The maximum atomic spin moment and maximum gap near the Fermi level of 7 point defects in crystals that contain arsenic are shown below. They were computed with VASP at the mBJ level. All structures were first relaxed with PBEsol. The values were then calculated on these structures.

```
crystal     crystal structure                                                                 defect  max. spin moment of an atom (μB)  max. gap near the Fermi level (eV)
AlAs                   Cmc2_1  As vacancy, −1% biaxial strain in the (10-10) plane, cell of 31 atoms                              0.05                                0.59
Al4AsP3                    Cm                                           As vacancy, cell of 31 atoms                              0.04                                1.12
Mg2AsI                   P3m1                                            I vacancy, cell of 35 atoms                              0.07                                1.17
YAsO4                I4_1/amd                                       Y interstitial, cell of 37 atoms                              0.17                                1.18
Mg2HfSiAs4                I-4                                             Al-doped, cell of 32 atoms                              0.08                                1.36
SrCaAsI                  Pmm2                        12.5% Ag, +1% biaxial strain in the (001) plane                              0.17                                1.52
Al2AsP                    R3m   Ge-doped, −1.2% biaxial strain in the (0001) plane, cell of 28 atoms                              0.15                                1.68
```

The maximum gap near the Fermi level is almost equal for the I vacancy in Mg2AsI (1.17 eV) and the Y interstitial in YAsO4 (1.18 eV). The maximum atomic spin moment is not: 0.07 μB against 0.17 μB. Crystals with a larger maximum gap near the Fermi level mostly have a larger maximum atomic spin moment as well. Compare Ge-doped Al2AsP and the Y interstitial in YAsO4. The maximum gap near the Fermi level is 1.68 eV for Ge-doped Al2AsP and 1.18 eV for the Y interstitial in YAsO4. The maximum atomic spin moment is 0.15 μB for Ge-doped Al2AsP and 0.17 μB for the Y interstitial in YAsO4. So Ge-doped Al2AsP has the larger maximum gap near the Fermi level but the smaller maximum atomic spin moment.